Table: change in volume per atom, distance to the site's neighbours and density of states near the Fermi level for point defects in crystals that contain germanium

Below are 14 point defects in crystals that contain germanium with their change in volume per atom, distance to the site's neighbours and density of states near the Fermi level, each calculated in VASP 6.6.1 using r2SCAN.

```
crystal	crystal structure	defect	change in volume (%)	mean distance to neighbours (Å)	DOS within 0.4 eV of the Fermi level (states/eV per atom)
Si8Ge7C	Amm2	14.3% As	-0.3	2.394	0.134
Ge3Sn	P-4m2	8.33% Al	0.3	2.479	0.196
Si3Ge4C	Pm	25% Sb	6.8	2.605	0.208
TiSiGe	F222	25% Nb	0.8	2.751	0.280
Si2GeSnC2	P3m1	25% Ga	-0.1	2.384	0.126
SiGeSn2	P3m1	25% Bi	4.3	2.963	0.335
Nb3Ge	Pm-3n	12.5% Ga	0.1	2.894	1.049
Si2GeC	Pmm2	N-doped, cell of 32 atoms	-0.8	2.036	0.194
Ge	Ia-3	As-doped, cell of 32 atoms	0.6	2.533	0.236
Si3Ge2C	P3m1	As-doped, cell of 24 atoms	0.3	2.361	0.116
Si2GeSn2	Imm2	12.5% In	2.8	2.682	0.135
Ca2GeSn	Amm2	25% In	0.4	2.759	0.329
Si3GeC2	I-4m2	As-doped, cell of 30 atoms	0.1	2.305	0.108
SrPd2Ge2	I4/mmm	K-doped, cell of 25 atoms	0.5	3.452	0.503
```

At the top in distance to the site's neighbours stands K-doped SrPd2Ge2 with 3.452 Å, at the bottom N-doped Si2GeC with 2.036 Å. A larger distance to the site's neighbours mostly goes with a higher density of states near the Fermi level. Not every pair follows the rule. The distance to the site's neighbours of Si2GeSnC2 with 25% Ga is larger than that of N-doped Si2GeC, 2.384 Å against 2.036 Å, yet its density of states near the Fermi level, 0.126 states/eV per atom, is lower than that of N-doped Si2GeC, 0.194 states/eV per atom. Si2GeSn2 with 12.5% In and Ge3Sn with 8.33% Al likewise go against the tendency. The distance to the site's neighbours of Si2GeSn2 with 12.5% In is larger (2.682 Å against 2.479 Å), while its density of states near the Fermi level is lower (0.135 states/eV per atom against 0.196 states/eV per atom for Ge3Sn with 8.33% Al). The 6 crystals that contain carbon have a mean distance to the site's neighbours of 2.348 Å, the rest 2.814 Å.